Vanadium-doped crystals and their distance to the site's neighbours and change in volume per atom

For 12 vanadium-doped crystals we ran SevenNet-l3i5+D3(BJ) calculations in SevenNet 0.13.0. The table shows the resulting distance to the site's neighbours and change in volume per atom.

```
crystal    crystal structure                     defect  mean distance to neighbours (Å)  change in volume (%)
Mo2TeSe3              Pmn2_1  V-doped, cell of 24 atoms                           2.5666                  −0.4
HfSnSe4                P-3m1  V-doped, cell of 24 atoms                           2.5334                  −3.4
WMoSe4                 P-3m1  V-doped, cell of 36 atoms                           2.4723                  −0.2
MoSeS                     Cm  V-doped, cell of 24 atoms                           2.4339                  −0.2
PtSnSeS3                  Pm  V-doped, cell of 24 atoms                           2.4097                  −3.7
W3MoS8                 P-6m2  V-doped, cell of 48 atoms                           2.3516                  −0.2
GeS2                P4_2/nmc  V-doped, cell of 24 atoms                           2.2128                   1.2
BaTiO3                  Amm2  V-doped, cell of 30 atoms                           2.0017                  −0.6
TiSnO4                  Cmmm  V-doped, cell of 24 atoms                           1.9760                  −0.4
Hf2SiSnO8              I-4m2  V-doped, cell of 24 atoms                           1.9447                  −2.3
Li2ZrTeO6                 R3  V-doped, cell of 40 atoms                           1.9103                  −0.9
CrO3                    Ama2  V-doped, cell of 32 atoms                           1.7593                  −2.0
```

We do not see any clear link between change in volume per atom and distance to the site's neighbours for these crystals.